This table contains bulk modulus and band gap of 10 crystals that contain aluminium, computed at the r2SCAN level with VASP.

```
crystal      structure  bulk modulus (GPa)  band gap (eV)
AlPt3       Cu3Au type               249.3            0.0
AlCd2AgS4        I-42m                64.9            1.8
NbAlFe2        Heusler               229.3            0.6
AlNi2           I4/mmm               189.0            0.0
Zr2HfAlN          Cmcm               151.8            0.0
Hf3AlN            Cmcm               166.3            0.0
BaSrNbAlO6       F-43m               180.7            3.5
NbAlO4            P2/c               220.6            3.7
AlTe         rock salt                56.7            0.0
Al3BiSbAs         P3m1                56.2            0.3
```

The bulk modulus ranges from 56.2 GPa for Al3BiSbAs to 249.3 GPa for AlPt3. No clear relation between the bulk modulus and the band gap is seen in this table. The mean bulk modulus is 210.2 GPa for the 3 crystals that contain niobium and 133.5 GPa for all others.